# Results for crystals that contain indium: effective electron mass and band gap

This table holds calculated values of effective electron mass and band gap for 6 crystals that contain indium. The calculations used r2SCAN+D3(BJ) and were run in the unnamed code. Before these calculations, all structures were relaxed with a different method, PBEsol. Mean atomic masses are taken from the formulas and do not depend on the calculations.

| crystal | structure | electron mass (mₑ) | mean atomic mass (u) | band gap (eV) |
|---|---|---|---|---|
| Sc3Al2InN6 | Cm | 0.50 | 32.3 | 1.611 |
| Sc3InN4 | R-3m | 0.45 | 38.2 | 1.044 |
| Al3Ga4InAs8 | Pm | 0.09 | 67.1 | 1.131 |
| Ga2In3As2P3 | R3m | 0.07 | 72.7 | 0.531 |
| AlIn4As3P2 | I-4m2 | 0.07 | 77.3 | 0.925 |
| Al3Ga4InSb8 | Pm | 0.07 | 90.5 | 0.583 |

Crystals with a larger effective electron mass mostly have a lower mean atomic mass.